I ran PBE+D3 calculations in GPAW 26.7.0 on 14 films that contain phosphorus to get their ionisation energy, minimum direct gap and electron affinity. The table gives the results. The geometries come from an earlier relaxation with PBEsol.

```
crystal,crystal structure,film,ionisation energy (eV),minimum direct gap (eV),electron affinity (eV)
In2SbP(11-20),R3m,8.8 Å,4.840,0.95,3.89
Ga3As2P(10-10),P6_3mc,10.2 Å,4.914,1.03,3.88
AlGa2SbP2(11-20),P3m1,6.0 Å,4.973,0.23,4.76
ZnGeAsP(11-20),R3m,7.8 Å,5.006,0.73,4.58
ZnSnP2(110),I-42d,7.9 Å,5.152,1.14,4.47
Ga2AsP(110),I-42d,5.9 Å,5.173,0.56,4.89
AlGa2As2P(100),I-4m2,7.9 Å,5.195,1.54,4.12
GaInP2(11-20),R3m,8.0 Å,5.326,1.63,3.98
BeSiP2(11-20),R3m,7.2 Å,5.361,0.93,4.81
GaIn2P3(11-20),P3m1,4.1 Å,5.384,2.10,3.51
Al3Ga2As3P2(010),Cm,4.0 Å,5.610,2.05,3.72
AlP(11-20),wurtzite,9.7 Å,5.689,1.98,3.79
AlGaInP3(11-20),P3m1,4.0 Å,5.703,2.07,3.72
AlGa2P3(100),I-4m2,3.9 Å,5.744,2.12,3.71
```

- Of all entries, AlGa2P3(100) comes out with the largest minimum direct gap (2.12 eV), while AlGa2SbP2(11-20) has the smallest (0.23 eV).
- As a rule, a larger minimum direct gap goes with a smaller electron affinity in this table.
- ZnSnP2(110) does not fit this: its minimum direct gap is larger than that of In2SbP(11-20) (1.14 eV against 0.95 eV), yet its electron affinity is larger (4.47 eV against 3.89 eV).